### Crystals that contain zinc: effective electron mass and minimum direct gap

The table lists the effective electron mass and minimum direct gap of 6 crystals that contain zinc, as calculated with optB88-vdW in VASP 6.6.1. The calculations were performed on structures previously relaxed at the PBE level. The column of mean atomic masses is taken from the formulas and does not stem from the calculations.

```json
[
  {"crystal": "ZnSiO3 (Pmn2_1)", "electron mass (mₑ)": 0.42, "mean atomic mass (u)": 28.3, "minimum direct gap (eV)": 2.6},
  {"crystal": "Li2ZnSnS4 (I-42m)", "electron mass (mₑ)": 0.26, "mean atomic mass (u)": 40.8, "minimum direct gap (eV)": 1.7},
  {"crystal": "Li2ZnSnS4 (I-4)", "electron mass (mₑ)": 0.36, "mean atomic mass (u)": 40.8, "minimum direct gap (eV)": 2.1},
  {"crystal": "MgZn2Cd2S5 (R3m)", "electron mass (mₑ)": 0.16, "mean atomic mass (u)": 54.0, "minimum direct gap (eV)": 1.3},
  {"crystal": "Zn5CdSe3S3 (P3m1)", "electron mass (mₑ)": 0.11, "mean atomic mass (u)": 64.4, "minimum direct gap (eV)": 1.0},
  {"crystal": "MgZn2Cd2Te5 (R3m)", "electron mass (mₑ)": 0.07, "mean atomic mass (u)": 101.8, "minimum direct gap (eV)": 0.7}
]
```

When the crystals are sorted by effective electron mass, they appear in exactly the same order as when sorted by minimum direct gap. A mean minimum direct gap of 1.0 eV is found for the 3 crystals that contain cadmium, compared with 2.1 eV for the remainder.